## Crystals of space group P2/c that contain oxygen: band gaps

We ran HSE06 calculations in VASP for 11 crystals of space group P2/c that contain oxygen. The table shows the resulting band gaps. The geometries come from an earlier relaxation with r2SCAN. The mean atomic mass follows directly from each formula.

```
crystal,mean atomic mass (u),band gap (eV)
NbAlO4,30.6,4.7
ScNbO4,33.6,5.1
ZrTiO4,33.8,4.7
NbFeO4,35.5,3.2
TaFeO4,50.1,3.3
LuNbO4,55.3,4.9
TaInO4,60.0,5.3
TaBi2PO8,63.2,5.1
TaVBi2O8,64.8,3.8
TaBi2AsO8,66.8,4.6
TaBiO4,75.7,3.9
```

The band gap does not follow the mean atomic mass in any obvious way. The band gap ranges from 3.2 eV for NbFeO4 to 5.3 eV for TaInO4.